The table lists the density and mean nearest-neighbour distance of 9 crystals that contain tantalum, calculated with PW91 in VASP 6.6.1. The mean atomic mass requires no calculation beyond the formula and is given for reference.

```
crystal    structure  density (g/cm³)  mean atomic mass (u)  mean nearest-neighbour distance (Å)
TaSi3C4         P3m1             5.68                 39.16                                 1.94
TaSbO5            Pm             6.42                 54.67                                 1.94
LuTaO4         P-4m2            10.32                 69.99                                 2.08
HfTa2N3          P-6            13.44                 97.07                                 2.11
LaTaO4         P-4m2             8.32                 63.98                                 2.17
Ta2InC      P6_3/mmc            12.80                122.18                                 2.40
TaIr6SiGe        P-6            17.80                159.44                                 2.60
TiTaMo10      I4/mmm            10.26                 99.03                                 2.74
TaNb       CsCl type            12.39                136.93                                 2.88
```

A larger mean nearest-neighbour distance is, for the most part, accompanied by a higher mean atomic mass. The tendency does not hold for LaTaO4 and LuTaO4. Although LaTaO4 has a larger mean nearest-neighbour distance (2.17 Å, against 2.08 Å for LuTaO4), its mean atomic mass of 63.98 u is lower than the 69.99 u of LuTaO4.